# On the elastic constant C33, Poisson's ratio and elastic constant C13 of crystals that contain nitrogen

For 10 crystals that contain nitrogen, the table gives the elastic constant C33, Poisson's ratio and elastic constant C13 as calculated with SevenNet-l3i5 in SevenNet 0.13.0.

| crystal | C33 (GPa) | Poisson's ratio | C13 (GPa) |
|---|---|---|---|
| Ta2WN3 (R32) | 790 | 0.30 | 158.3 |
| TaW2N3 (P-6m2) | 704 | 0.35 | 263.8 |
| Ta2VN3 (R32) | 630 | 0.29 | 116.2 |
| HfCr2CN2 (I4/mmm) | 551 | 0.29 | 131.8 |
| Hf2Ta3NbN6 (P-6m2) | 509 | 0.30 | 201.6 |
| ZrHf2TaN4 (I-4m2) | 504 | 0.34 | 169.9 |
| MgZn3Si4N8 (R-3m) | 426 | 0.35 | 102.1 |
| Zr4NbN5 (R-3m) | 360 | 0.30 | 191.6 |
| TiTaN2 (P3m1) | 267 | 0.42 | 204.5 |
| GaIn3As2N2 (R3m) | 143 | 0.37 | 52.4 |

In this table, the elastic constant C33 and the elastic constant C13 are not related in any clear way.